The table collects the calculated volume per atom and formation energy of 8 crystals that contain barium, obtained with PBEsol as implemented in VASP. It should be kept in mind that the mean atomic mass follows from the formula and is not a calculated result.

```
crystal     structure  volume per atom (Å³)  formation energy (eV/atom)  mean atomic mass (u)
BaSrPb6         Fm-3m                 30.89                      −0.397                   184
BaZrNi2Sb2        R3m                 22.89                      −0.695                    98
Ba2LaAg3O6     P4/mmm                 17.24                      −1.688                    69
BaO2             Cmmm                 16.22                      −1.901                    56
BaCuTeF        P4/nmm                 22.03                      −1.955                    87
Ba2TiNbO6       P-3m1                 14.78                      −2.929                    51
BaHfTi2O7        Imma                 12.11                      −3.165                    48
Ba2ClF3         Pn-3m                 22.98                      −3.431                    61
```

The largest volume per atom in the table is found for BaSrPb6 (30.89 Å³), and the smallest volume per atom for BaHfTi2O7 (12.11 Å³). Crystals with a higher mean atomic mass tend to have a larger volume per atom as well. The tendency does not hold for BaCuTeF and Ba2ClF3. With a mean atomic mass of 87 u, BaCuTeF exceeds Ba2ClF3 (61 u), but its volume per atom, 22.03 Å³, is smaller than that of Ba2ClF3, 22.98 Å³. A mean volume per atom of 15.09 Å³ is obtained for the 4 crystals that contain oxygen, and one of 24.70 Å³ for the rest.